For 10 crystals that contain bromine the calculated mean nearest-neighbour distance, minimum direct gap, density and maximum zone-centre phonon frequency without LO shift are given below. The calculations used PBE+D3 and were run in SIESTA.

\begin{tabular}{lrrrrr}
\hline
crystal & structure & mean nearest-neighbour distance (Å) & minimum direct gap (eV) & density (g/cm³) & max. phonon at Γ, no LO shift (cm⁻¹) \\
\hline
As2IBrO2 & P4mm & 2.477 & 1.1 & 5.49 & 459.11 \\
Sb2IBrO2 & P4mm & 2.622 & 1.5 & 6.03 & 445.39 \\
Ag2BrF & P4/nmm & 2.395 & 1.8 & 6.48 & 341.11 \\
Bi2IBrO2 & P4mm & 2.690 & 1.8 & 7.79 & 437.92 \\
MgHgBr4 & P-4m2 & 2.615 & 2.2 & 4.59 & 339.83 \\
Ag2BrCl & P4/nmm & 2.755 & 2.3 & 6.07 & 189.42 \\
NaAgBrCl & R3m & 2.835 & 2.6 & 4.30 & 175.20 \\
Ag2IBr & P4/nmm & 2.863 & 2.6 & 6.67 & 136.36 \\
Na6CdBr8 & Fm-3m & 2.902 & 3.5 & 3.55 & 233.85 \\
BaCaBr2F2 & R3m & 2.633 & 5.0 & 4.06 & 299.91 \\
\hline
\end{tabular}

The maximum zone-centre phonon frequency without LO shift is highest for As2IBrO2, with 459.11 cm⁻¹, and lowest for Ag2IBr, with 136.36 cm⁻¹. Crystals with a higher maximum zone-centre phonon frequency without LO shift tend to have a smaller minimum direct gap, though not in every case. For BaCaBr2F2 and NaAgBrCl the order is different: BaCaBr2F2 has the higher maximum zone-centre phonon frequency without LO shift (299.91 cm⁻¹ versus 175.20 cm⁻¹), while its minimum direct gap (5.0 eV) is larger than that of NaAgBrCl (2.6 eV).